Calculated density and lattice parameter a of crystals of space group R-3

For 9 crystals of space group R-3 we compute the density and lattice parameter a with rVV10 in VASP. The table gives the values. The formula fixes the mean atomic mass, so this column is not a calculated result.

\begin{tabular}{lrrr}
\hline
crystal & density (g/cm³) & mean atomic mass (u) & a (Å) \\
\hline
VCl3 & 2.93 & 39.3 & 6.0051 \\
CrCl3 & 2.96 & 39.6 & 6.0069 \\
MgPSe3 & 3.97 & 58.4 & 6.4812 \\
MgAsSe3 & 4.35 & 67.2 & 6.6051 \\
CrBr3 & 4.51 & 72.9 & 6.3948 \\
FeBr3 & 4.52 & 73.9 & 6.4882 \\
ZnSiSe3 & 4.86 & 66.1 & 6.4353 \\
CrI3 & 5.22 & 108.2 & 6.9504 \\
ZnGeSe3 & 5.23 & 75.0 & 6.5984 \\
\hline
\end{tabular}

The density is highest for ZnGeSe3, at 5.23 g/cm³, and lowest for VCl3, at 2.93 g/cm³. The table shows a tendency for the density to increase with the mean atomic mass. A case that does not fit is the comparison of CrBr3 (mean atomic mass 72.9 u, density 4.51 g/cm³) with ZnSiSe3 (mean atomic mass 66.1 u, density 4.86 g/cm³), where the higher mean atomic mass is accompanied by a lower density. The lower density of CrBr3 compared with ZnSiSe3 comes from the room its atoms take up. Its volume per atom is 26.85 Å³, that of ZnSiSe3 is 22.60 Å³, and this difference more than offsets the heavier atoms of CrBr3. The density rises steadily through the series CrCl3 2.96 g/cm³, CrBr3 4.51 g/cm³, CrI3 5.22 g/cm³, in which one element descends its group.